Listed below are 10 crystals that contain hafnium together with their effective electron mass and band gap, as calculated with PBEsol in VASP. Unlike the other columns, the mean atomic mass is not calculated but read off from the formula. With PBEsol, calculated band gaps tend to be smaller than the measured ones.

<table>
<tr><th>crystal</th><th>structure</th><th>electron mass (mₑ)</th><th>band gap (eV)</th><th>mean atomic mass (u)</th></tr>
<tr><td>Hf2GeN4</td><td>R3m</td><td>0.168</td><td>0.4</td><td>69.4</td></tr>
<tr><td>HfRhP</td><td>half-Heusler</td><td>0.585</td><td>1.0</td><td>104.1</td></tr>
<tr><td>HfCd2SnO6</td><td>Cm</td><td>0.265</td><td>1.4</td><td>61.8</td></tr>
<tr><td>HfGe5N8</td><td>Pm</td><td>0.254</td><td>1.6</td><td>46.7</td></tr>
<tr><td>Hf2SnPbO6</td><td>Amm2</td><td>0.412</td><td>1.7</td><td>77.9</td></tr>
<tr><td>Ba2SrHfTi2O9</td><td>Cmmm</td><td>0.631</td><td>2.1</td><td>52.0</td></tr>
<tr><td>BaMgHfTiO6</td><td>Pmmm</td><td>0.483</td><td>2.2</td><td>48.4</td></tr>
<tr><td>KLaHfTiO6</td><td>F-43m</td><td>0.601</td><td>2.4</td><td>50.0</td></tr>
<tr><td>Y4Hf3TiO14</td><td>R-3m</td><td>1.073</td><td>2.9</td><td>52.9</td></tr>
<tr><td>ZrHfGe2O8</td><td>P422</td><td>1.232</td><td>3.7</td><td>45.2</td></tr>
</table>

There is a general tendency for the band gap to be larger where the effective electron mass is larger. The tendency breaks down for HfRhP and HfGe5N8: HfRhP has the larger effective electron mass of the two (0.585 mₑ against 0.254 mₑ), yet its band gap (1.0 eV) is smaller than that of HfGe5N8 (1.6 eV).

The effective electron mass spans a range from 0.168 mₑ for Hf2GeN4 to 1.232 mₑ for ZrHfGe2O8. Averaged over the 7 crystals that contain oxygen, the effective electron mass is 0.671 mₑ, compared with 0.336 mₑ for the remaining ones.